For 9 crystals that contain selenium we ran LAK calculations in VASP 6.6.1. The table shows the resulting effective hole mass, density and volume per atom.

| crystal | hole mass (mₑ) | density (g/cm³) | volume per atom (Å³) |
|---|---|---|---|
| CsLuSe2 (R-3m) | 0.478 | 5.99 | 32.3 |
| Pb4TeSe2S (I4/mmm) | 0.159 | 7.40 | 32.1 |
| Sr4Se3S (Pm-3m) | 0.525 | 4.18 | 30.7 |
| SrHfSe3 (cubic perovskite) | 0.526 | 5.83 | 28.7 |
| LiTaCu2Se4 (P-42m) | 0.887 | 5.07 | 25.8 |
| Mg3Te2Se (Immm) | 0.517 | 4.51 | 25.0 |
| Mg3CdSeS3 (Amm2) | 0.602 | 3.05 | 24.5 |
| Mg5SeS4 (I-4m2) | 1.074 | 2.34 | 23.4 |
| Zn2SeS (P3m1) | 0.422 | 4.56 | 22.0 |

The highest density in the table belongs to Pb4TeSe2S (7.40 g/cm³). The lowest density belongs to Mg5SeS4 (2.34 g/cm³). On the whole, a higher density goes with a larger volume per atom in this table. Expect some exceptions.

The tendency does not hold for LiTaCu2Se4 and Sr4Se3S. The density of LiTaCu2Se4 is 5.07 g/cm³ and that of Sr4Se3S is 4.18 g/cm³, but the volume per atom of LiTaCu2Se4 (25.8 Å³) is smaller than that of Sr4Se3S (30.7 Å³). All density comparisons on this page rest on one relation. Density equals mean atomic mass over volume per atom, and with u and Å³ as units a factor of 1.6605 gives g/cm³. Averaged over the 3 crystals that contain magnesium, the density is 3.30 g/cm³, compared with 5.50 g/cm³ for the rest.